The table lists surface energy, band gap and mean nearest-neighbour distance for 12 films that contain tin, calculated with r2SCAN in VASP.

| crystal | crystal structure | film | surface energy (J/m²) | band gap (eV) | mean nearest-neighbour distance (Å) |
|---|---|---|---|---|---|
| Sn3TeSeS(11-20) | P3m1 | 4.2 Å | 0.1 | 1.3 | 2.729 |
| Cu2PdSn(010) | P2_1/m | 8.8 Å | 1.0 | 0.0 | 2.627 |
| BaSn3(0001) | P6_3/mmc | 10.8 Å | 0.3 | 0.0 | 3.147 |
| SnTe(110) | rock salt | 9.1 Å | 0.2 | 0.7 | 2.972 |
| SnPb4Se3S2(11-20) | R-3m | 6.4 Å | 0.5 | 0.2 | 2.742 |
| GeSnTe2(010) | Cm | 6.4 Å | 0.3 | 0.7 | 2.750 |
| Mg2PtSn(0001) | P6_3/mmc | 12.6 Å | 0.9 | 0.0 | 2.713 |
| GeSnSeS(11-20) | R3m | 4.0 Å | 0.2 | 1.4 | 2.540 |
| BaSnS2(010) | P2_1/c | 6.0 Å | 0.2 | 2.5 | 2.679 |
| MgSnAs2(110) | I-42d | 8.6 Å | 0.7 | 1.1 | 2.575 |
| SnSe(110) | rock salt | 10.5 Å | 0.4 | 0.0 | 2.876 |
| SnAs(110) | rock salt | 16.2 Å | 0.5 | 0.0 | 2.767 |

The surface energy is highest for Cu2PdSn(010), at 1.0 J/m², and lowest for Sn3TeSeS(11-20), at 0.1 J/m². Crystals with a larger band gap mostly have a lower surface energy.

One exception is MgSnAs2(110) compared with BaSn3(0001): its band gap is larger (1.1 eV against 0.0 eV), but its surface energy is higher (0.7 J/m² against 0.3 J/m²). Separating the 3 crystals that contain tellurium gives a mean surface energy of 0.2 J/m² for them and 0.5 J/m² for the rest.